# Crystals that contain antimony and their density, formation energy and mean nearest-neighbour distance

PET-OMAD-S+D3(BJ) calculations performed in UPET provide the density, formation energy and mean nearest-neighbour distance of the 15 crystals that contain antimony collected here.

```
crystal	structure	density (g/cm³)	formation energy (eV/atom)	mean nearest-neighbour distance (Å)
Ca3Ag3Sb2As	P-62m	6.51	-0.77	2.82
BiSbS3	R3m	6.12	-0.44	2.71
Al6SbAsP4	Cm	3.11	-0.39	2.37
Al3SbAsP	Cm	3.69	-0.28	2.41
Bi4Sb4Te6Se5S	Pm	7.49	-0.27	2.93
BiSb3Te2Se4	R3m	7.09	-0.25	2.90
AlGaInSbAs2	C2	5.22	-0.15	2.51
In6SbAs2P3	P31m	5.43	-0.09	2.56
Al2In2Sb3As	Cmm2	5.17	-0.05	2.58
Ga2InSb3	P3m1	5.83	-0.02	2.64
Al2GaInSb4	P1	5.15	-0.02	2.64
In4Sb3As	P-43m	5.87	-0.01	2.70
GaInSb2	Ima2	5.85	-0.01	2.66
InAlSb2	Pmc2_1	5.23	0.00	2.67
B3SbAs2	P3m1	5.75	0.15	2.07
```

With 2.93 Å, Bi4Sb4Te6Se5S has the largest mean nearest-neighbour distance of all entries, whereas the mean nearest-neighbour distance of B3SbAs2, 2.07 Å, is the smallest. A higher density is, for most entries, accompanied by a larger mean nearest-neighbour distance. One exception concerns B3SbAs2 and Al2GaInSb4. The density is higher for B3SbAs2 (5.75 g/cm³) than for Al2GaInSb4 (5.15 g/cm³), whereas the mean nearest-neighbour distance is smaller for B3SbAs2 (2.07 Å) than for Al2GaInSb4 (2.64 Å). Although the density of Ga2InSb3, 5.83 g/cm³, is almost equal to that of B3SbAs2, 5.75 g/cm³, their mean nearest-neighbour distances differ clearly, at 2.64 Å and 2.07 Å.